This table gives 6 crystals of space group Im-3m with their Poisson's ratio, bulk modulus, Young's modulus and mean nearest-neighbour distance, calculated in VASP with LDA.

| crystal | Poisson's ratio | bulk modulus (GPa) | Young's modulus (GPa) | mean nearest-neighbour distance (Å) |
|---|---|---|---|---|
| Ba4Zr3HfO12 | 0.2492 | 177.3 | 266.7 | 2.24 |
| Al3Ni4Ge | 0.3347 | 188.5 | 186.9 | 2.46 |
| AlNi4Ge3 | 0.4071 | 171.4 | 95.6 | 2.50 |
| Se3S | 0.4299 | 89.2 | 37.5 | 2.72 |
| CsK3Cl4 | 0.2646 | 27.1 | 38.3 | 3.25 |
| Cs3KCl4 | 0.2614 | 25.4 | 36.3 | 3.39 |

A larger mean nearest-neighbour distance generally goes with a lower bulk modulus here, though not in every case. One exception: the mean nearest-neighbour distance of Al3Ni4Ge is larger than that of Ba4Zr3HfO12, 2.46 Å against 2.24 Å, yet its bulk modulus, 188.5 GPa, is higher than 177.3 GPa.